In this example, GPAW and PBE were used to calculate the density and volume per atom for 10 crystals that contain tin, and the results are collected in the table below. Keep in mind that the mean atomic mass needs no calculation of this kind, since the formula already fixes it.

| crystal | density (g/cm³) | mean atomic mass (u) | volume per atom (Å³) |
|---|---|---|---|
| GeSn2Te3 (P-3m1) | 6.249 | 115 | 30.68 |
| Zr2NiPtSn2 (R3m) | 9.033 | 112 | 20.64 |
| SnTeS (F-43m) | 5.213 | 93 | 29.56 |
| CoCu5Sn6 (R-3) | 8.004 | 91 | 18.83 |
| NiCuAgSn (F-43m) | 9.281 | 87 | 15.60 |
| Ge4SnC3 (P3m1) | 5.704 | 56 | 16.20 |
| BaSrTiSnO6 (I-4) | 6.040 | 49 | 13.40 |
| Na2CdSnO4 (P-6m2) | 4.711 | 43 | 15.03 |
| KScSn2O6 (P4/mmm) | 5.287 | 42 | 13.11 |
| MgCuSn2H6 (Amm2) | 3.873 | 33 | 14.21 |

Among these crystals, GeSn2Te3 has the largest volume per atom (30.68 Å³). The smallest value, 13.11 Å³, is found for KScSn2O6. Next, compare mean atomic mass and volume per atom. In this table, a higher mean atomic mass usually goes along with a larger volume per atom. Looking closely, Zr2NiPtSn2 and SnTeS do not fit the pattern. The mean atomic mass is 112 u for Zr2NiPtSn2 and 93 u for SnTeS, while the volume per atom is 20.64 Å³ for Zr2NiPtSn2 and 29.56 Å³ for SnTeS, so the volume per atom of Zr2NiPtSn2 is smaller. Of the crystals listed, 3 contain oxygen. Their mean volume per atom is 13.85 Å³, while the others have a mean of 20.82 Å³. A general point about PBE: its volumes tend to be slightly too large, and its densities slightly too low. Keep in mind that these calculations say nothing about whether every crystal here can actually be made. Some are known only on paper.